**Electron affinity, ionisation energy and minimum direct gap of films that contain mercury**

The table lists the electron affinity, ionisation energy and minimum direct gap of 11 films that contain mercury, calculated with PBE in VASP 6.6.1. The structures were relaxed beforehand with PBEsol, a different method.

| crystal | crystal structure | film | electron affinity (eV) | ionisation energy (eV) | minimum direct gap (eV) |
|---|---|---|---|---|---|
| HgSO4(100) | Pmn2_1 | 13.1 Å | 5.9 | 7.5 | 2.027 |
| HgTe(110) | zinc blende | 6.9 Å | 4.1 | 4.8 | 0.762 |
| HgCdTe2(11-20) | – | 9 Å, Te at the surface | 4.1 | 5.0 | 0.977 |
| HgSe(11-20) | wurtzite | 4.3 Å | 4.0 | 5.4 | 1.413 |
| ZnCdHgTe3(010) | Imm2 | 4.5 Å | 3.5 | 5.1 | 1.570 |
| Hg2PBr(11-20) | R3m | 8.6 Å | 4.1 | 5.3 | 1.207 |
| ZnCd3HgTe5(010) | Cm | 9.1 Å | 3.8 | 5.1 | 1.321 |
| CaHgF4(100) | Cmmm | 10.9 Å | 6.0 | 7.8 | 1.964 |
| CdHgTeS(11-20) | R3m | 8.7 Å | 4.4 | 5.3 | 0.941 |
| CdHg2S3(11-20) | P3m1 | 6.2 Å | 4.4 | 5.6 | 1.159 |
| HgCdSe2(11-20) | P3m1 | 8.7 Å | 4.5 | 5.6 | 1.135 |

In most cases, a crystal with a larger electron affinity also has a higher ionisation energy. Compare HgTe(110) and ZnCdHgTe3(010): the electron affinity of HgTe(110) is larger (4.1 eV against 3.5 eV), but its ionisation energy is lower (4.8 eV against 5.1 eV). A further exception: with 4.1 eV against 4.0 eV, HgCdTe2(11-20) has a larger electron affinity than HgSe(11-20), yet a lower ionisation energy (5.0 eV against 5.4 eV). Of the crystals, 5 contain tellurium. Their mean electron affinity is 4.0 eV, against 4.8 eV for the others. CaHgF4(100) tops the table in electron affinity with 6.0 eV, while ZnCdHgTe3(010) is at the bottom with 3.5 eV.